### Table of maximum atomic spin moment and maximum gap near the Fermi level for a set of point defects in crystals that contain nitrogen

Listed below are the maximum atomic spin moment and maximum gap near the Fermi level of 8 point defects in crystals that contain nitrogen. All values are calculated, with LDA as the method and SIESTA 5.4.2 as the program. Structural relaxation had been carried out in advance with PBE, and the resulting geometries were used as given.

\begin{tabular}{lrrrr}
\hline
crystal & crystal structure & defect & max. spin moment of an atom (μB) & max. gap near the Fermi level (eV) \\
\hline
Si2N2O & Cmc2\_1 & Cl-doped, cell of 30 atoms & 0.2 & 3.661 \\
BN & wurtzite & H interstitial, +2.4\% biaxial strain in the (0001) plane, cell of 49 atoms & 0.3 & 2.894 \\
Sc3AlGa2N6 & Cm & C-doped, cell of 36 atoms & 0.4 & 1.620 \\
ScAlN2 & P3m1 & C-doped, cell of 36 atoms & 0.5 & 2.029 \\
HfSi2N4 & Cc & C-doped, cell of 28 atoms & 0.5 & 1.013 \\
AlN & zinc blende & Al vacancy, cell of 53 atoms & 0.6 & 2.175 \\
Mg2SiSnN4 & I-4 & C-doped, cell of 32 atoms & 0.6 & 1.321 \\
Sc3Al2InN6 & P3m1 & Fe-doped, cell of 36 atoms & 3.7 & 1.005 \\
\hline
\end{tabular}

The table shows a tendency for the maximum atomic spin moment to decrease as the maximum gap near the Fermi level increases, though not without exceptions. This does not hold for the Al vacancy in AlN and C-doped Sc3AlGa2N6. The maximum gap near the Fermi level is 2.175 eV for the Al vacancy in AlN and 1.620 eV for C-doped Sc3AlGa2N6, while the maximum atomic spin moment is 0.6 μB and 0.4 μB, so the maximum atomic spin moment of the Al vacancy in AlN is larger. For the 3 entries that contain scandium, the mean maximum atomic spin moment amounts to 1.5 μB, as against 0.4 μB for the remainder.